Using GPAW 26.7.0 at the MS2 level, we computed the band gaps of 11 crystals that contain indium. The table collects these results. The crystal structures had been relaxed with PBEsol before these calculations. Unlike the other values, the mean atomic mass needs no calculation beyond the formula.

```
crystal        structure  mean atomic mass (u)  band gap (eV)
LuIn3         Cu3Au type                   130          0.000
In2Cu2Ag2Au3        P3m1                   129          0.000
In2AsP               R3m                    84          0.436
Al2In3BSb3P3        P31m                    72          0.806
InCuAsCl             R3m                    72          0.298
GaInP2              P3m1                    62          1.131
GaInP2              Aem2                    62          1.628
InCuF4              Cmmm                    42          0.000
ScInO3                R3                    42          3.309
In2SiGeO7             Cm                    40          2.794
NaInF4              R-3m                    36          4.613
```

Crystals with a higher mean atomic mass mostly have a smaller band gap, although this is a tendency rather than a strict rule. The tendency does not hold for Al2In3BSb3P3 and InCuF4. The mean atomic mass of Al2In3BSb3P3 is higher, 72 u against 42 u, but its band gap, 0.806 eV, is larger than that of InCuF4, 0.000 eV. The 3 crystals that contain copper have a mean band gap of 0.099 eV, the others one of 1.840 eV.